## Calculated volume per atom and minimum direct gap for crystals of space group Fm-3m

We consider 12 crystals of space group Fm-3m. Their volume per atom and minimum direct gap were calculated with VASP at the SCAN level and are listed below. The mean atomic mass is included for reference. It is derived from the formula, not from the calculations.

```
crystal     volume per atom (Å³)  minimum direct gap (eV)  mean atomic mass (u)
Sr2TiPbO6                 13.527                     2.16                    53
BaSrHf2O6                 14.019                     4.21                    68
K3Bi                      39.622                     0.58                    82
Cs2AgBiCl6                31.160                     3.01                    80
Ba2HfTiO6                 13.491                     2.83                    60
SrHf2PbO6                 13.746                     3.57                    75
ZrHfPb2O6                 14.015                     2.74                    78
Rb2PbCl6                  29.514                     1.35                    66
Cs2SnBr6                  36.181                     1.75                    96
Li3Bi                     18.641                     1.14                    57
Rb3Bi                     45.142                     0.58                   116
Rb2ZrCl6                  29.009                     4.02                    53
```

Of the crystals listed, Rb3Bi has the largest volume per atom, 45.142 Å³, and Ba2HfTiO6 the smallest, 13.491 Å³. As the volume per atom increases, the mean atomic mass mostly increases too.

Not every pair follows this pattern. For Rb2ZrCl6 the volume per atom is 29.009 Å³ and for SrHf2PbO6 it is 13.746 Å³, so Rb2ZrCl6 has the larger volume per atom, yet the mean atomic mass of Rb2ZrCl6, 53 u, is lower than the 75 u of SrHf2PbO6. The 5 crystals that contain oxygen have a mean volume per atom of 13.760 Å³, while the others have one of 32.753 Å³. Some of these crystals exist only on paper, and calculations of this kind do not show whether all of them can be made.